For 12 crystals that contain magnesium, the formation energy and band gap were calculated with PBEsol+D3(BJ) in SIESTA 5.4.2. The values are given below.

```
crystal	formation energy (eV/atom)	band gap (eV)
MgSiO3 (R-3c)	-2.7325	3.6
MgSnO2 (P2_1/m)	-1.8993	1.5
Mg2BrCl3 (P-6m2)	-1.7285	2.7
Mg4CdSe3S2 (I-4m2)	-1.1740	2.2
Na4Mg2Se3S (Fmm2)	-1.1207	2.5
MgHgS2 (I-42d)	-0.9334	1.5
Mg2ZnCdSe4 (P3m1)	-0.8268	1.5
MgBeSe2 (P6_3mc)	-0.8264	2.8
MgSnN2 (P3m1)	-0.5372	0.0
MgCd5Te6 (Pm)	-0.3055	1.1
MgGeAs2 (I-42d)	-0.1799	0.7
MgPbP2 (I-42d)	0.0123	0.5
```

MgSiO3 has the largest band gap (3.6 eV) and MgSnN2 the smallest band gap (0.0 eV). A higher formation energy tends to go with a smaller band gap, though not in every case. MgBeSe2 and MgSnO2 run against this. MgBeSe2 has the higher formation energy (-0.8264 eV/atom against -1.8993 eV/atom), but its band gap, 2.8 eV, is larger than the 1.5 eV of MgSnO2.